**Computed shear modulus and Debye temperature of crystals that contain germanium**

Listed here are 14 crystals that contain germanium together with their shear modulus and Debye temperature. The calculations used PET-MAD-S 1.6 as implemented in UPET.

| crystal | structure | shear modulus (GPa) | elastic Debye temperature (K) |
|---|---|---|---|
| Si3Ge2PbC2 | Cmm2 | 48.80 | 379.9 |
| ZnAu2GeTe2Se2 | P1 | 10.60 | 134.0 |
| Si6Ge2Sn3C | P3 | 49.15 | 397.6 |
| Ge4C | I-4m2 | 58.59 | 408.2 |
| Si12GeC3 | R3 | 70.16 | 636.7 |
| GeSn | Pmma | 25.16 | 231.5 |
| MgCdGe2P4 | I-4 | 33.34 | 350.7 |
| MgGeN2 | R3m | 82.12 | 628.7 |
| Nb2Mo2Si7Ge | P4mm | 160.51 | 679.6 |
| Ge2SnPb | Pm | 21.97 | 196.9 |
| HfNb3Si2Ge2 | Pm | 80.23 | 404.8 |
| HfSi3Ge2C2 | Cmm2 | 38.66 | 349.0 |
| Si3Ge3N8 | Cc | 116.54 | 764.3 |
| Ca3GeSe4 | Pm-3m | 33.47 | 318.6 |

As a rule, the entries with a higher shear modulus are also those with a higher Debye temperature. The trend does not hold for MgGeN2 and Si12GeC3. Although the shear modulus of MgGeN2 is higher (82.12 GPa versus 70.16 GPa), its Debye temperature is lower (628.7 K versus 636.7 K). A mean shear modulus of 80.58 GPa holds for the 7 crystals that contain silicon, against 37.89 GPa for the rest.